Table of net spin moment per atom and volume per atom for crystals of space group I4/mmm that contain silicon

Calculations with PBE in VASP supplied the net spin moment per atom and volume per atom of the 10 crystals of space group I4/mmm that contain silicon shown in the table. The mean atomic mass is determined by the formula and is independent of the calculations.

```
crystal       mean atomic mass (u)  net moment per atom (μB)  volume per atom (Å³)
Sr2Mn6Si5                       50                      1.01                  16.9
SrMnSi2                         50                      0.53                  21.4
PrRu2Si2                        80                      0.43                  17.3
PrCo2Si2                        63                      0.39                  15.3
TmNi2Si2                        68                      0.28                  15.0
Cr6Co16Si7                      50                      0.00                  11.5
ScFeNiSi3                       41                      0.00                  14.4
Ta4Cr4Si7                       75                      0.00                  13.8
Hf4Ni4Si7                       76                      0.00                  14.1
Sc2Zr2Ni4Si7                    47                      0.00                  14.3
```

Crystals with a larger volume per atom generally have a larger net spin moment per atom as well. One departure from the trend concerns SrMnSi2 and Sr2Mn6Si5. The volume per atom is 21.4 Å³ for SrMnSi2 and 16.9 Å³ for Sr2Mn6Si5, while the net spin moment per atom is 0.53 μB and 1.01 μB respectively, so the net spin moment per atom of SrMnSi2 is smaller. A mean net spin moment per atom of 0.07 μB applies to the 4 crystals that contain nickel, while the rest average 0.39 μB.